## Defect formation energy and density of states near the Fermi level for point defects in crystals that contain titanium

The following table contains calculated defect formation energy and density of states near the Fermi level for 18 point defects in crystals that contain titanium. All calculations used r2SCAN and were run in VASP.

| crystal | crystal structure | defect | defect formation energy (eV) | DOS within 0.4 eV of the Fermi level (states/eV per atom) |
|---|---|---|---|---|
| TiTaNb2C4 | P2/m | Ta vacancy, cell of 31 atoms | 5.32 | 0.26 |
| Zr3Ti3SiGe2 | P-62m | Ge vacancy, cell of 26 atoms | 4.32 | 0.66 |
| Ti4Ni3IrSi4 | Pm | Ti vacancy (next to 2 Ir, 4 Ni and 5 Si), cell of 23 atoms | 3.81 | 0.65 |
| Ti2CN | R-3m | N vacancy, cell of 31 atoms | 3.15 | 0.32 |
| TiNbCN | R3m | Nb vacancy, cell of 27 atoms | 3.14 | 0.27 |
| TiAl | P4/mmm | Al vacancy, cell of 31 atoms | 3.01 | 0.83 |
| Ti4Al5Ag | P4/mmm | Al vacancy (site 1 of 3), cell of 39 atoms | 2.95 | 0.66 |
| HfTi2N3 | P-3m1 | Hf vacancy, cell of 23 atoms | 2.39 | 0.34 |
| ZrHfTiN3 | Imm2 | Hf vacancy, cell of 29 atoms | 2.31 | 0.26 |
| Hf3TiN4 | C2/m | Hf vacancy (site 3 of 4), cell of 47 atoms | 2.26 | 0.31 |
| Ti3NbSi4 | Pmmm | Ti vacancy (next to 8 Si and 4 Ti), cell of 31 atoms | 1.81 | 0.57 |
| Ti5CN4 | C2/m | C-on-N antisite (site 2 of 2), cell of 30 atoms | 1.67 | 0.34 |
| Ti3Al8W | Amm2 | Al vacancy (next to 8 Al, 2 Ti and 2 W), cell of 35 atoms | 1.50 | 0.46 |
| Ti8C5 | R-3m | C vacancy (site 1 of 3), cell of 25 atoms | 0.83 | 0.57 |
| TiTa2C3 | Immm | C vacancy (site 2 of 2), cell of 29 atoms | 0.78 | 0.29 |
| HfTi2TaSi8 | Pm | Ti-on-Si antisite (site 6 of 8), cell of 24 atoms | 0.07 | 0.35 |
| Ti | fcc | B interstitial, cell of 28 atoms | -0.76 | 1.41 |
| HfTiIr2Si4 | Pm | Si vacancy (site 3 of 4), cell of 31 atoms | -0.78 | 0.48 |

The data do not reveal any clear connection between the defect formation energy and the density of states near the Fermi level.